For 15 crystals of two elements, the band gaps below were calculated with PBE+D3(BJ) in GPAW. The structures were relaxed beforehand with r2SCAN. The column for mean atomic mass is derived from the formula alone.

| crystal | mean atomic mass (u) | band gap (eV) |
|---|---|---|
| HgTe (P3_221) | 164.09 | 0.687 |
| HgTe (rock salt) | 164.09 | 0.000 |
| Sn3Sb4 (P6_3/m) | 120.45 | 0.000 |
| ZnTe (zinc blende) | 96.49 | 1.277 |
| Bi2O3 (P2_1/c) | 93.19 | 2.284 |
| CaIn2 (P6_3/mmc) | 89.91 | 0.000 |
| ZnSe (NiAs type) | 72.18 | 0.000 |
| ZnSe (zinc blende) | 72.18 | 1.328 |
| LiIn (CsCl type) | 60.88 | 0.000 |
| In2O3 (R-3c) | 55.53 | 1.198 |
| MgSe (zinc blende) | 51.64 | 2.554 |
| SnO2 (P3_121) | 50.24 | 1.887 |
| ZnF2 (P6_222) | 34.46 | 4.295 |
| SiO2 (P6_222) | 20.03 | 5.955 |
| BeO (P4_2/mnm) | 12.51 | 7.289 |

Mean band gap: 3.723 eV for the 5 crystals that contain oxygen, 1.014 eV for the rest. As a rule, a higher mean atomic mass goes with a smaller band gap in this table. One exception: ZnTe has a higher mean atomic mass than LiIn (96.49 u against 60.88 u), while its band gap is larger (1.277 eV against 0.000 eV). With PBE+D3(BJ), calculated band gaps tend to fall short of measured ones.